Calculated outward shift of the neighbours and density of states near the Fermi level of point defects in crystals that contain bismuth

Please find below the outward shift of the neighbours and density of states near the Fermi level of 10 point defects in crystals that contain bismuth, which I calculated with PBEsol in VASP 6.6.1.

| crystal | crystal structure | defect | mean outward shift of neighbours (Å) | DOS within 0.4 eV of the Fermi level (states/eV per atom) |
|---|---|---|---|---|
| AlPd6BBi | P-6 | Pd vacancy (8-fold site), cell of 26 atoms | -0.11 | 0.358 |
| La2BiO2 | I4/mmm | Bi vacancy, cell of 24 atoms | -0.03 | 0.217 |
| Hf3Ru3BiAs2 | P3 | As vacancy (next to 6 Hf and 3 Ru), cell of 26 atoms | -0.19 | 0.479 |
| Pd3Bi2S2 | R-3m | Bi-on-S antisite, cell of 28 atoms | 0.11 | 0.389 |
| Nb3Bi | Pm-3n | Bi vacancy, cell of 31 atoms | -0.07 | 0.969 |
| InNi2AuBi | P3m1 | Ni vacancy (next to 3 Au, 2 Bi, 3 In and 3 Ni), cell of 29 atoms | -0.04 | 0.457 |
| In2Au2BiSb | P-4m2 | In vacancy (site 2 of 2), cell of 23 atoms | 0.05 | 0.428 |
| LiHg2Bi | Heusler | Li-on-Hg antisite, cell of 32 atoms | 0.08 | 0.339 |
| Ga2InBi2Sb | P3m1 | Bi vacancy (next to 3 Ga and 1 In), cell of 23 atoms | -0.34 | 0.246 |
| In2Bi | P6_3/mmc | In vacancy (11-fold site), cell of 35 atoms | -0.06 | 0.451 |

I see no clear relation between the outward shift of the neighbours and the density of states near the Fermi level in this table. Of the crystals in the table, the Bi-on-S antisite in Pd3Bi2S2 has the largest outward shift of the neighbours, at 0.11 Å, and the Bi vacancy in Ga2InBi2Sb has the smallest outward shift of the neighbours, at -0.34 Å.